**Point defects in crystals that contain arsenic: maximum shift of a host atom and outward shift of the neighbours**

For 18 point defects in crystals that contain arsenic, the table gives the maximum shift of a host atom and outward shift of the neighbours as calculated with GFN1-xTB in tblite 0.8.0.

```
crystal,crystal structure,defect,max. shift of a host atom (Å),mean outward shift of neighbours (Å)
AlGaAsP,P3m1,"P-on-As antisite, cell of 36 atoms",0.05,-0.05
Al5As2P3,R3m,"P-on-As antisite (site 2 of 2), cell of 30 atoms",0.05,-0.05
Al2AsP,R3m,"As-on-P antisite, cell of 28 atoms",0.05,0.05
Ga7SbAs5P,R3m,"P-on-As antisite (site 3 of 5), cell of 42 atoms",0.06,-0.04
Ga3AlAs4,Cm,"Ga-on-Al antisite, cell of 32 atoms",0.07,0.06
In8As7P,I-42m,"P-on-As antisite (site 2 of 3), cell of 32 atoms",0.07,-0.05
AlGa2As2P,Imm2,"Ga-on-Al antisite, cell of 30 atoms",0.07,0.07
Al2In2AsP3,Pm,"P-on-As antisite, cell of 32 atoms",0.12,-0.05
AlGa4As5,R3m,"Ga vacancy (site 1 of 4), cell of 39 atoms",0.19,-0.15
Al2GaAs2P,P3m1,"P-on-Ga antisite, cell of 24 atoms",0.24,0.10
In4AsP3,I-42m,"As vacancy, cell of 31 atoms",0.43,-0.42
AlGa6SbAs6,Cm,"Sb-on-Ga antisite (site 3 of 6), cell of 28 atoms",0.44,0.20
GaIn3AsP3,R3m,"As vacancy, cell of 31 atoms",0.53,-0.48
AlGa2As3,P3m1,"Al-on-As antisite (next to 4 Ga), cell of 24 atoms",0.56,-0.04
In6SbAs2P3,P-4m2,"Sb-on-As antisite, cell of 24 atoms",0.58,0.16
B2AsP,P-4m2,"As-on-B antisite, cell of 32 atoms",0.60,0.35
Al6As5P,Cm,"As vacancy (site 3 of 5), cell of 23 atoms",0.81,-0.50
In5As2P3,Cm,"P vacancy (site 1 of 3), cell of 29 atoms",0.96,-0.44
```

The As-on-B antisite in B2AsP has the largest outward shift of the neighbours in the table, 0.35 Å, and the As vacancy in Al6As5P the smallest outward shift of the neighbours, -0.50 Å. There is no clear link between outward shift of the neighbours and maximum shift of a host atom here.